Calculated Fermi velocity and lattice parameter a of crystals of space group P4mm

For 10 crystals of space group P4mm, the Fermi velocity and lattice parameter a listed here were calculated with PBE, using GPAW.

```
crystal   mean Fermi velocity (×10⁵ m/s)  a (Å)
ZnCrAlFe                           2.447   3.08
TiCoNiCu                           2.547   3.02
TiAlCoNi                           2.583   2.95
Ti2CuRu                            2.583   3.18
ZnCrTlFe                           2.629   3.26
ZnCrGaFe                           2.676   3.10
ZnCrInFe                           2.739   3.22
TiCoRuW                            3.350   2.93
MnInNiAg                           3.406   3.33
NbAlCuAg                           6.197   2.88
```

Judging from this table, the lattice parameter a says little about the Fermi velocity.